We report the maximum shift of a host atom, outward shift of the neighbours, density of states near the Fermi level and defect formation energy of 9 point defects in crystals that contain rhodium. All values were obtained from PBE calculations performed with the unnamed code.

```
crystal     crystal structure                                               defect  max. shift of a host atom (Å)  mean outward shift of neighbours (Å)  DOS within 0.4 eV of the Fermi level (states/eV per atom)  defect formation energy (eV)
Pd2Rh               CdI2 type                  Rh-on-Pd antisite, cell of 27 atoms                           0.03                                 −0.02                                                       1.77                        −0.087
Li2Ga4PtRh               R-3m                  Rh-on-Li antisite, cell of 32 atoms                           0.04                                 −0.01                                                       0.33                        −0.105
LaRh3B2                P6/mmm                         La vacancy, cell of 35 atoms                           0.48                                 −0.04                                                       0.41                         2.572
RhIr3O8                  P2/m           Ir vacancy (site 1 of 2), cell of 23 atoms                           0.17                                  0.13                                                       0.57                         3.276
LaLuRh6B4              P6/mmm                         Rh vacancy, cell of 35 atoms                           0.14                                  0.01                                                       0.40                         2.718
CaRh2             cubic Laves                         Rh vacancy, cell of 23 atoms                           0.08                                  0.04                                                       0.96                         0.754
RhRu3                   P-6m2  Rh-on-Ru antisite (next to 12 Ru), cell of 36 atoms                           0.01                                  0.01                                                       0.96                         0.183
PtRh                   P4/mmm                  Pt-on-Rh antisite, cell of 32 atoms                           0.02                                  0.02                                                       1.64                         0.065
LiRh2Si2               P4/mbm                         Rh vacancy, cell of 29 atoms                           0.09                                 −0.02                                                       0.29                         2.358
```

Among the crystals considered, the La vacancy in LaRh3B2 has the largest maximum shift of a host atom (0.48 Å), while the Rh-on-Ru antisite in RhRu3 has the smallest (0.01 Å). In general, the defect formation energy is higher where the maximum shift of a host atom is larger, although the relation is not strict. This tendency is not without exceptions. Although the Rh-on-Li antisite in Li2Ga4PtRh has the larger maximum shift of a host atom (0.04 Å against 0.01 Å for the Rh-on-Ru antisite in RhRu3), its defect formation energy of −0.105 eV is lower than that of the Rh-on-Ru antisite in RhRu3, 0.183 eV. The defects considered are neutral. Their energies are given for atoms exchanged with the pure elements.